The table below lists the lattice parameter c and volume per atom of 11 crystals of space group P4/m that contain iodine. All values were calculated with PBE in VASP 6.6.1. With PBE, volumes tend to be slightly too large and densities slightly too low.

| crystal | c (Å) | volume per atom (Å³) |
|---|---|---|
| Cs2SnPbI6 | 6.45 | 49.939 |
| KNa2SbI6 | 6.17 | 47.421 |
| Cs2GePbI6 | 6.34 | 47.155 |
| Tl2SnPbI6 | 6.32 | 46.661 |
| Na2SnPbI6 | 6.23 | 45.820 |
| Li2SnPbI6 | 6.11 | 44.835 |
| Ag2SnPbI6 | 6.01 | 43.775 |
| Na2LiSbI6 | 5.86 | 39.914 |
| LiAg2SbI6 | 5.57 | 38.472 |
| LiAu2SbI6 | 5.44 | 38.471 |
| Na2CuSbI6 | 5.88 | 37.659 |

At the top end, the volume per atom of Cs2SnPbI6 was 49.939 Å³. At the bottom end was Na2CuSbI6, with a volume per atom of 37.659 Å³. When the crystals were compared, those with a larger lattice parameter c mostly also had a larger volume per atom. The trend was broken by Tl2SnPbI6 and KNa2SbI6: although the lattice parameter c of Tl2SnPbI6 (6.32 Å) was larger than that of KNa2SbI6 (6.17 Å), its volume per atom (46.661 Å³) was smaller than that of KNa2SbI6 (47.421 Å³).